**Crystals that contain indium: calculated minimum direct gaps**

Using LDA in Quantum ESPRESSO 7.5, we calculated the minimum direct gaps of 8 crystals that contain indium, which the table below summarizes. The geometries entering these calculations had been relaxed with r2SCAN. The mean atomic mass is not a calculated result but follows directly from the chemical formula.

| crystal | mean atomic mass (u) | minimum direct gap (eV) |
|---|---|---|
| ScAl2InN4 (P3m1) | 33.7 | 1.70 |
| Sc2AlIn2N5 (R3m) | 41.7 | 2.17 |
| LaMgInO4 (I4mm) | 48.9 | 1.57 |
| GaInN2 (Pmc2_1) | 53.1 | 0.48 |
| In2O3 (R-3c) | 55.5 | 1.14 |
| AlGa4In3P8 (Pm) | 56.1 | 0.67 |
| Al3GaIn2As3P3 (Cm) | 58.2 | 1.10 |
| Sc2GaInSe6 (R3) | 74.8 | 0.90 |

Sc2AlIn2N5 has the largest minimum direct gap in the table, and GaInN2 has the smallest minimum direct gap. Crystals with a larger minimum direct gap tend to have a lower mean atomic mass. Compared with GaInN2, Al3GaIn2As3P3 has a larger minimum direct gap (1.10 eV against 0.48 eV) but a higher mean atomic mass (58.2 u against 53.1 u), contrary to the trend. Averaged over the 4 crystals that contain gallium, the minimum direct gap is 0.79 eV, against 1.65 eV for the other crystals. Some of these crystals exist only on paper, and calculations of this kind cannot show whether all of them can be made.